## Overview of elastic constant C11 and Fermi velocity in crystals that contain titanium

This table collects calculated elastic constant C11 and Fermi velocity for 6 crystals that contain titanium, obtained with rev-vdW-DF2 in CP2K.

```
crystal            C11 (GPa)  mean Fermi velocity (×10⁵ m/s)
TiMoN2 (P4/mmm)        454.6                            5.42
ZrTiC2 (P4/mmm)        454.1                            4.81
TiAlC2 (P4/mmm)        380.8                            4.26
TiSe2 (CdI2 type)      109.9                            3.75
TiS2 (CdI2 type)       147.8                            2.98
Ti2Si (R-3m)           117.8                            2.16
```

In this table, Fermi velocity and elastic constant C11 tend to rise together. Compare TiSe2 and TiS2: the Fermi velocity is 3.75 ×10⁵ m/s for TiSe2 and 2.98 ×10⁵ m/s for TiS2, yet the elastic constant C11 of TiSe2, 109.9 GPa, is lower than that of TiS2, 147.8 GPa. The elastic constant C11 ranges from 109.9 GPa for TiSe2 to 454.6 GPa for TiMoN2.